Calculated values of volume per atom and formation energy are reported here for 8 crystals that contain silicon. They were obtained with VASP at the PBEsol level.

```
crystal        structure  volume per atom (Å³)  formation energy (eV/atom)
GdRu2Si2          I4/mmm                 16.43                       -0.92
La4MnFeCo2Si4      I-42m                 19.17                       -0.67
Si3C                  Pm                 14.71                        0.27
Mg6SiSn2            Immm                 23.98                       -0.19
SiC3                 R3m                  8.06                        0.42
Y2AlSi2Sn           C2/m                 20.53                       -0.60
SrMg4Si3          P4/mmm                 21.69                       -0.29
CoNi3Si2Ge2           Pm                 12.36                       -0.48
```

Within this set, the volume per atom shows no systematic dependence on the formation energy. Across the table, the volume per atom is largest for Mg6SiSn2 (23.98 Å³) and smallest for SiC3 (8.06 Å³).